For 15 nitrogen vacancies in crystals that contain nitrogen, we calculated the maximum shift of a host atom and outward shift of the neighbours with MACE-MPA-0 in MACE 0.3.16, and the results are gathered in the table below.

```
crystal     crystal structure                                                                                      defect  max. shift of a host atom (Å)  mean outward shift of neighbours (Å)
Ga7InN8                  P3m1                                                   N vacancy (site 7 of 8), cell of 47 atoms                           0.13                                 -0.09
Zr5CN4                   R-3m                                                   N vacancy (site 2 of 2), cell of 29 atoms                           0.07                                  0.06
CrN                 rock salt                                                                 N vacancy, cell of 31 atoms                           0.25                                 -0.25
Zr5HfN6                  P2/m                                                   N vacancy (site 2 of 4), cell of 23 atoms                           0.05                                  0.02
Si3Ge3N8                   Cc                                                   N vacancy (site 4 of 8), cell of 27 atoms                           0.21                                 -0.09
SiGe5N8                 F-43m                                                  N vacancy (next to 4 Ge), cell of 27 atoms                           0.15                                 -0.03
AlGa5In2N8                 Pm                                                   N vacancy (site 8 of 8), cell of 31 atoms                           0.29                                 -0.08
Al5GaN6                    R3                                                   N vacancy (site 4 of 4), cell of 47 atoms                           0.28                                 -0.08
AlBN2                    P3m1  N vacancy (next to 1 Al and 3 B), −1% biaxial strain in the (0001) plane, cell of 35 atoms                           0.41                                  0.15
Ta2N                    P-31m                                                   N vacancy (site 2 of 2), cell of 26 atoms                           0.02                                 -0.01
YSc2InN4                I-4m2                                    N vacancy (next to 1 In, 3 Sc and 2 Y), cell of 31 atoms                           0.17                                  0.07
Ge3Sn3N8                  P-6                                         N vacancy (next to 2 Ge and 1 Sn), cell of 27 atoms                           0.38                                 -0.12
Nb2CN                    R-3m                                                                 N vacancy, cell of 27 atoms                           0.07                                  0.04
Si2N2O                 Cmc2_1                                                                 N vacancy, cell of 29 atoms                           0.15                                 -0.13
YScInN3                  P3m1                                                   N vacancy (site 4 of 6), cell of 35 atoms                           0.19                                  0.17
```

Knowing the outward shift of the neighbours of a crystal here tells us little about its maximum shift of a host atom. The 3 crystals that contain aluminium have a mean maximum shift of a host atom of 0.33 Å, while the others have a mean of 0.15 Å.